# Change in volume per atom, distance to the site's neighbours and gap between filled and empty levels of gallium-doped crystals that contain fluorine

For 6 gallium-doped crystals that contain fluorine I calculated the change in volume per atom, distance to the site's neighbours and gap between filled and empty levels with PBEsol, using VASP, and collected the results below.

```
crystal	crystal structure	defect	change in volume (%)	mean distance to neighbours (Å)	gap between filled and empty levels (eV)
AlF3	R-3c	Ga-doped, cell of 32 atoms	0.899	1.8836	6.958
PbF2	Pnma	Ga-doped, cell of 24 atoms	-2.493	2.3733	0.512
KMgF3	cubic perovskite	Ga-doped, cell of 40 atoms	2.682	2.0855	0.231
LiCd5O3F5	R3m	Ga-doped, cell of 28 atoms	-3.684	1.8923	0.000
CsRbMnF6	F-43m	Ga-doped, cell of 36 atoms	0.951	1.9135	0.000
RbCdF3	cubic perovskite	Ga-doped, cell of 35 atoms	-1.830	1.9373	0.000
```

Gap between filled and empty levels and change in volume per atom don't follow each other in any obvious way here.